Calculated transverse speed of sound, estimated Vickers hardness and bulk modulus of crystals that contain arsenic

This table brings together the transverse speed of sound, estimated Vickers hardness and bulk modulus of 14 crystals that contain arsenic. The numbers come from calculations with PET-OMat-S in UPET 0.3.1. One column, the mean atomic mass, is simply worked out from the formula rather than calculated.

```
crystal	structure	transverse speed of sound (km/s)	estimated Vickers hardness (GPa)	mean atomic mass (u)	bulk modulus (GPa)
Ga2InSbAs2	P3m1	2.2	3.81	87.64	46.41
GaIn2As2P	P3m1	2.4	4.33	80.03	54.07
AlIn4As4P	Imm2	2.4	4.34	81.69	53.26
Al4Ga3Sb5As2	R3m	2.6	4.41	76.84	49.71
Ga5Sb4As	Cm	2.4	4.48	91.06	46.09
AlGa2In2As4P	Cm	2.6	4.99	72.67	58.26
Al2InAsP2	I-4m2	3.3	5.79	50.94	69.50
AlGa2As2P	P3m1	3.1	6.25	57.87	66.33
Al2Ga4As3P3	Pm	3.3	6.52	54.21	68.83
Al2InB3SbAs5	Cm	3.1	7.12	58.13	75.40
GaBSbAs	R3m	3.0	7.26	69.30	74.05
InB2AsP2	P3m1	3.3	7.73	45.55	94.61
Al2GaAsN2	P3m1	3.8	9.21	37.77	113.87
GaBAsP	Pmm2	3.8	9.74	46.61	98.45
```

There is a general tendency for a higher bulk modulus to come with a lower mean atomic mass, with some exceptions. An exception to this trend shows up with Al2InB3SbAs5 and Al2InAsP2. Although Al2InB3SbAs5 has the higher bulk modulus of the two (75.40 GPa against 69.50 GPa), its mean atomic mass is higher, at 58.13 u against 50.94 u. Al2GaAsN2 stands out with the highest bulk modulus in the table (113.87 GPa), and Ga5Sb4As has the lowest bulk modulus (46.09 GPa).